Change in volume per atom and distance to the site's neighbours in a set of chromium-doped crystals

Using VASP 6.6.1 with PBE, the change in volume per atom and distance to the site's neighbours of 16 chromium-doped crystals were calculated, and they are listed in the following table.

\begin{tabular}{lrrrr}
\hline
crystal & crystal structure & defect & change in volume (\%) & mean distance to neighbours (Å) \\
\hline
Al2SiO5 & Pnma & Cr-doped, cell of 32 atoms & 1.70 & 1.77 \\
VO2 & P4\_2/mnm & Cr-doped, cell of 24 atoms & -0.26 & 1.95 \\
K2NiF4 & I4/mmm & Cr-doped, cell of 28 atoms & 2.32 & 1.97 \\
NiWO4 & P2/c & Cr-doped, cell of 24 atoms & -0.08 & 2.00 \\
TaSiC2 & P6\_3mc & Cr-doped, cell of 32 atoms & -1.48 & 2.01 \\
IrWO4 & Cmmm & Cr-doped, cell of 24 atoms & -1.58 & 2.01 \\
Mn2BiSbO6 & R3 & Cr-doped, cell of 30 atoms & -0.62 & 2.01 \\
NiCO3 & R-3c & Cr-doped, cell of 40 atoms & 0.92 & 2.03 \\
HfWO4 & Cmmm & Cr-doped, cell of 24 atoms & -1.02 & 2.06 \\
MnF2 & P4\_2/mnm & Cr-doped, cell of 24 atoms & -0.42 & 2.14 \\
Fe3Re & P6\_3/mmc & Cr-doped, cell of 24 atoms & -0.98 & 2.50 \\
AlNi & CsCl type & Cr-doped, cell of 32 atoms & 0.20 & 2.53 \\
TiVSi4 & P2\_1/m & Cr-doped, cell of 24 atoms & -0.24 & 2.59 \\
ZrHfW4 & F-43m & Cr-doped, cell of 24 atoms & -1.18 & 2.64 \\
Mo & bcc & Cr-doped, cell of 32 atoms & -0.75 & 2.71 \\
FePd & R-3m & Cr-doped, cell of 32 atoms & 0.73 & 2.74 \\
\hline
\end{tabular}

- The distance to the site's neighbours of Cr-doped FePd, 2.74 Å, is the largest value in the table, and that of Cr-doped Al2SiO5, 1.77 Å, is the smallest.
- Comparing the change in volume per atom with the distance to the site's neighbours across the table reveals no clear pattern.
- The 7 crystals that contain oxygen have a mean distance to the site's neighbours of 1.98 Å, while the others have one of 2.43 Å.